In this example, 6 point defects in crystals that contain titanium are compared. Their density of states near the Fermi level and maximum atomic spin moment were calculated with WC, using SIESTA 5.4.2. The crystal structures used here had been relaxed beforehand with a different method, PBEsol.

| crystal | crystal structure | defect | DOS within 0.4 eV of the Fermi level (states/eV per atom) | max. spin moment of an atom (μB) |
|---|---|---|---|---|
| HfTi2WO8 | Pmm2 | V-doped, cell of 24 atoms | 0.413 | 1.478 |
| TiVO4 | Cmmm | O vacancy (next to 2 Ti and 1 V), cell of 23 atoms | 0.461 | 1.353 |
| TiFe2Sn | Heusler | 12.5% Co | 0.519 | 0.008 |
| HfTiN | Cmmm | Fe-doped, cell of 24 atoms | 0.537 | 1.578 |
| TiAu4 | I4/m | 16.7% V | 0.543 | 2.228 |
| Ti5In2CoN2 | I4/mmm | 5% Zr | 0.947 | 0.742 |

The maximum atomic spin moment does not follow the density of states near the Fermi level in any clear way for the crystals listed here. The density of states near the Fermi level ranges from 0.413 states/eV per atom for V-doped HfTi2WO8 to 0.947 states/eV per atom for Ti5In2CoN2 with 5% Zr.